Crystals of space group Cmmm that contain silicon: mean nearest-neighbour distance and formation energy

This entry collects mean nearest-neighbour distance and formation energy for 9 crystals of space group Cmmm that contain silicon. None of the values is measured: I calculated all of them in the unnamed plane-wave code with PBEsol.

```
crystal       mean nearest-neighbour distance (Å)  formation energy (eV/atom)
CoNi3Si8                                    2.300                     −0.5141
WSiO4                                       1.812                     −2.3043
Co2NiRuSi8                                  2.311                     −0.4970
Pd2Pt3Si3Ge2                                2.566                     −0.2776
Co3Pd2Si3Ge2                                2.367                     −0.2896
Ni3RuSi8                                    2.344                     −0.4534
HfSiO4                                      1.848                     −2.9764
ZrSiO4                                      1.852                     −2.9291
Mn3Co2NiSi6                                 2.356                     −0.4185
```

I find the highest formation energy for Pd2Pt3Si3Ge2 and the lowest for HfSiO4, at −0.2776 eV/atom and −2.9764 eV/atom respectively. I see a general tendency for the mean nearest-neighbour distance to be larger in crystals whose formation energy is higher. The mean nearest-neighbour distance of WSiO4 is smaller than that of HfSiO4 (1.812 Å against 1.848 Å), even though WSiO4 has the higher formation energy (−2.3043 eV/atom against −2.9764 eV/atom). The 3 crystals that contain oxygen have a mean formation energy of −2.7366 eV/atom. The others average −0.4084 eV/atom.